Comparing surface energy and mean nearest-neighbour distance across films with (100) faces

Here we look at 7 films with (100) faces. For each one the table gives surface energy and mean nearest-neighbour distance, calculated with SevenNet-l3i5 using SevenNet 0.13.0.

| crystal | crystal structure | film | surface energy (J/m²) | mean nearest-neighbour distance (Å) |
|---|---|---|---|---|
| Zr2Ti3N5(100) | C2/m | 13.5 Å | 2.40 | 2.08 |
| CoIrSi2(100) | P2_1 | 9.2 Å | 1.65 | 2.30 |
| SnO2(100) | rutile | 9.7 Å | 1.09 | 2.06 |
| LaNi2P2(100) | I4/mmm | 7.9 Å | 0.89 | 2.36 |
| CoSbS(100) | Pmn2_1 | 7.2 Å | 0.89 | 2.24 |
| InBi(100) | P4/nmm | 12.4 Å | 0.31 | 3.14 |
| CuSe2(100) | Pnnm | 12.4 Å | 0.21 | 2.41 |

The mean nearest-neighbour distance is largest for InBi(100) (3.14 Å) and smallest for SnO2(100) (2.06 Å). Most crystals with a higher surface energy have a smaller mean nearest-neighbour distance. This is a tendency, not a strict rule. The tendency does not hold everywhere. Take Zr2Ti3N5(100) and SnO2(100). The surface energy of Zr2Ti3N5(100) is 2.40 J/m² and that of SnO2(100) is 1.09 J/m², so Zr2Ti3N5(100) has the higher surface energy. Even so, the mean nearest-neighbour distance of Zr2Ti3N5(100) is larger than that of SnO2(100), 2.08 Å compared with 2.06 Å.